**Crystals that contain copper: Poisson's ratio and shear modulus**

Values of Poisson's ratio and shear modulus for 7 crystals that contain copper. They were calculated in the unnamed plane-wave code with PBEsol.

\begin{tabular}{lrr}
\hline
crystal & Poisson's ratio & shear modulus (GPa) \\
\hline
Cu2AgRh (Heusler) & 0.3808 & 46 \\
Nb3Cu (Cmmm) & 0.3698 & 50 \\
CdCu2SiSe4 (Ama2) & 0.3652 & 19 \\
TiCu2Ag (I-4m2) & 0.3647 & 44 \\
GaCu7 (Fm-3m) & 0.3293 & 62 \\
AlCuRh2 (P4/mmm) & 0.3207 & 89 \\
Al3NiCuRu (Amm2) & 0.3055 & 69 \\
\hline
\end{tabular}

The Poisson's ratio of Cu2AgRh is 0.3808, the highest here. The Poisson's ratio of Al3NiCuRu is 0.3055, the lowest here. A higher Poisson's ratio mostly goes with a lower shear modulus in this table. Compare Cu2AgRh with CdCu2SiSe4. Cu2AgRh has the higher Poisson's ratio (0.3808 against 0.3652), but its shear modulus is higher (46 GPa against 19 GPa).